The table lists 11 films that contain silicon with their surface energy, minimum direct gap, mean nearest-neighbour distance and ionisation energy. All values come from r2SCAN calculations run in VASP.

| crystal | crystal structure | film | surface energy (J/m²) | minimum direct gap (eV) | mean nearest-neighbour distance (Å) | ionisation energy (eV) |
|---|---|---|---|---|---|---|
| ZrSiC2(10-10) | P6_3mc | 5.7 Å | 1.433 | 0.5 | 1.90 | 2.94 |
| Si3C(11-20) | P3m1 | 6.7 Å | 0.763 | 0.7 | 1.97 | 4.85 |
| MgSiAs2(110) | I-42d | 8.4 Å | 0.740 | 1.1 | 2.38 | 5.38 |
| HfSiC2(11-20) | R3m | 9.9 Å | 1.535 | 1.2 | 1.93 | 3.80 |
| ZnSiN2(11-20) | P3m1 | 7.6 Å | 1.212 | 1.4 | 1.76 | 5.27 |
| SiO2(001) | C2/c | 10.3 Å | 2.377 | 2.6 | 1.58 | 6.99 |
| Al2Si2O7(001) | C2/c | 4.4 Å | 1.651 | 4.5 | 1.62 | 6.47 |
| MgSiO3(0001) | R-3 | 13.7 Å | 1.252 | 4.7 | 1.81 | 5.20 |
| Y2Si2O7(010) | P2_1/c | 10.8 Å | 1.180 | 4.8 | 1.73 | 6.69 |
| Li2SiO3(110) | Cmc2_1 | 4.6 Å | 1.702 | 4.9 | 1.67 | 6.79 |
| Rb2SiF6(110) | Fm-3m | 6.1 Å | 0.207 | 7.7 | 1.96 | 8.46 |

In the table, Rb2SiF6(110) has the largest minimum direct gap. That value is 7.7 eV. At the other end sits ZrSiC2(10-10), with 0.5 eV. Now compare the minimum direct gap with the ionisation energy. Crystals whose minimum direct gap is larger mostly have a higher ionisation energy too. This is a tendency, not a strict rule.

Not every pair follows this. For MgSiO3(0001), the minimum direct gap is 4.7 eV, above the 1.1 eV of MgSiAs2(110). But the ionisation energy of MgSiO3(0001) is 5.20 eV, which is lower than the 5.38 eV of MgSiAs2(110). Look at the 3 crystals that contain carbon. On average their minimum direct gap is 0.8 eV. For the rest it is 4.0 eV.